For 15 films that contain oxygen, minimum direct gap, ionisation energy and electron affinity were calculated with vdW-DF-cx, using SIESTA. The results are tabulated below. Before this step, each structure was relaxed with PBEsol.

| crystal | crystal structure | film | minimum direct gap (eV) | ionisation energy (eV) | electron affinity (eV) |
|---|---|---|---|---|---|
| Li2NbBiO6(11-20) | R-3 | 7.8 Å | 0.946 | 6.96 | 6.0 |
| TaPO5(100) | P4/nmm | 12.9 Å | 2.848 | 7.73 | 5.1 |
| Al4GeO8(001) | C2/m | 7.6 Å | 1.732 | 6.72 | 5.0 |
| MgTaNbO6(100) | P-42_1m | 4.7 Å | 3.069 | 7.82 | 4.8 |
| SiO2(0001) | P3_221 | 9.1 Å | 3.763 | 8.48 | 4.8 |
| HfSiO4(110) | F-43m | 11.6 Å | 0.895 | 5.28 | 4.4 |
| SiGeO4(110) | C222_1 | 5.0 Å | 4.487 | 8.42 | 4.0 |
| NbAlO4(100) | C2/m | 5.8 Å | 3.817 | 7.52 | 3.9 |
| ZrGeO4(001) | I4_1/a | 5.3 Å | 3.792 | 7.26 | 3.6 |
| HfO2(100) | Pca2_1 | 7.8 Å | 4.083 | 7.13 | 3.0 |
| ZrHfO4(110) | I4_1/a | 7.1 Å | 3.559 | 5.75 | 2.3 |
| Y2SO2(11-20) | P-3m1 | 7.5 Å | 2.616 | 4.32 | 1.8 |
| La2Si3N4O3(100) | P-42_1m | 3.9 Å | 2.831 | 4.43 | 1.6 |
| ZrTiO4(001) | P2_1 | 15.2 Å | 2.645 | 4.18 | 1.5 |
| Ba2ZrO4(001) | I4/mmm | 6.7 Å | 2.899 | 3.16 | 0.4 |

Electron affinity ranges from 0.4 eV for Ba2ZrO4(001) to 6.0 eV for Li2NbBiO6(11-20). Ionisation energy and electron affinity tend to rise together: where ionisation energy is higher, electron affinity is usually larger. The tendency does not hold for SiGeO4(110) and Li2NbBiO6(11-20). Despite a higher ionisation energy (8.42 eV against 6.96 eV), SiGeO4(110) has a smaller electron affinity, 4.0 eV against 6.0 eV. Comparing NbAlO4(100) with Al4GeO8(001) gives a further exception. With 7.52 eV, the ionisation energy of NbAlO4(100) is higher than the 6.72 eV of Al4GeO8(001), but the electron affinity of NbAlO4(100) is smaller: 3.9 eV versus 5.0 eV. The 4 crystals that contain zirconium have a mean electron affinity of 1.9 eV. The others average 4.0 eV.